### Summary of calculated density of states near the Fermi level and Fermi velocity in crystals that contain selenium

Below are 8 crystals that contain selenium with their density of states near the Fermi level and Fermi velocity, each calculated with r2SCAN+rVV10 using VASP 6.6.1. All calculations start from structures relaxed with r2SCAN+D3(BJ).

```
crystal,structure,DOS within 0.2 eV of the Fermi level (states/eV per atom),mean Fermi velocity (×10⁵ m/s)
GeTeSe,P3m1,0.50,5.7
CuSe,Pmmn,0.44,5.3
TaSe2,R-3m,0.53,5.1
CuSe,P4/nmm,0.66,4.6
PtSe2,CdI2 type,0.16,3.5
VSe2,CdI2 type,0.77,3.0
TaSe2,R3m,0.75,2.8
TaSeS,R3m,0.75,2.8
```

The density of states near the Fermi level is highest for VSe2, with 0.77 states/eV per atom, and lowest for PtSe2, with 0.16 states/eV per atom. As a rule, the Fermi velocity is lower where the density of states near the Fermi level is higher, with some exceptions. The trend does not hold for GeTeSe and PtSe2. With 0.50 states/eV per atom against 0.16 states/eV per atom, GeTeSe has the higher density of states near the Fermi level, and still its Fermi velocity, at 5.7 ×10⁵ m/s, is higher than that of PtSe2, at 3.5 ×10⁵ m/s.